**Volume per atom and linear thermal expansion coefficient at 300 K of crystals of three elements**

Calculated values, PBEsol in VASP: volume per atom and linear thermal expansion coefficient at 300 K for 8 crystals of three elements, one row per crystal.

```
crystal           volume per atom (Å³)  linear thermal expansion at 300 K (×10⁻⁶/K)
CaHgO2 (R-3m)                     17.2                                            9
SiGe3O8 (Immm)                     9.0                                            5
WSiC2 (P6_3mc)                    11.6                                            3
Ca4TeSe3 (Pm-3m)                  26.9                                           16
TiSO (P2_13)                      12.9                                            6
Ti2AlRu (P4/mmm)                  14.8                                           10
Ta4AsP3 (C2)                      15.9                                            5
B4AsN3 (P-43m)                     7.7                                            4
```

Of all rows, Ca4TeSe3 shows the largest volume per atom, at 26.9 Å³. The smallest volume per atom belongs to B4AsN3, at 7.7 Å³. Where the volume per atom is larger, the linear thermal expansion coefficient at 300 K is usually larger too. The rule is not strict. Compare Ta4AsP3 and TiSO. The volume per atom of Ta4AsP3 is larger (15.9 Å³ against 12.9 Å³), and still its linear thermal expansion coefficient at 300 K is smaller (5 ×10⁻⁶/K against 6 ×10⁻⁶/K).